# Point defects in crystals that contain selenium: calculated distance to the site's neighbours and change in volume per atom

This table summarises the distance to the site's neighbours and change in volume per atom of 16 point defects in crystals that contain selenium. Each value comes from a PET-OMat-S calculation run in UPET.

\begin{tabular}{lrrrr}
\hline
crystal & crystal structure & defect & mean distance to neighbours (Å) & change in volume (\%) \\
\hline
Zn6Be2TeSeS6 & Pm & P-doped, cell of 32 atoms & 2.2801 & 0.15 \\
LiYSe2 & R-3m & 14.3\% Zr & 2.7509 & -1.91 \\
Na2ZnSe2 & Ibam & 12.5\% N & 1.9783 & -4.62 \\
ThGeSe & I4/mmm & 10\% Cl & 3.1135 & -0.22 \\
Pb3SeS2 & P2/m & Bi-doped, cell of 24 atoms & 3.1479 & 2.56 \\
LaCuSeO & P4/nmm & S-doped, cell of 32 atoms & 2.3889 & -0.83 \\
Nb4VSe8 & P6\_3/mmc & S-doped, cell of 26 atoms & 2.4665 & -0.42 \\
Zn5CdSe2S4 & P3m1 & Sb-doped, cell of 36 atoms & 2.6090 & 1.31 \\
Pb3TeSeS & P3m1 & Al-doped, cell of 24 atoms & 2.9384 & 0.00 \\
ZrSe2 & P2\_1/c & 12.5\% Ta & 2.6787 & -0.21 \\
AgSnSe2 & R-3m & In-doped, cell of 28 atoms & 2.8465 & -0.40 \\
Cd2SeS & P3m1 & 11.1\% I & 3.0450 & 1.94 \\
Al3CuP2Se2 & P-4m2 & Sn-doped, cell of 32 atoms & 2.5804 & 2.64 \\
Zn2SeS & P3m1 & Al-doped, cell of 36 atoms & 2.3852 & 0.04 \\
MgSe & zinc blende & In-doped, cell of 54 atoms & 2.6480 & 0.44 \\
ZnCdTeSe & P3m1 & 25\% Sb & 2.7977 & -0.60 \\
\hline
\end{tabular}

Sorting by change in volume per atom does not bring the distance to the site's neighbours into any recognisable order. The 6 crystals that contain sulfur have a mean change in volume per atom of 1.00 %, compared with −0.61 % for the rest.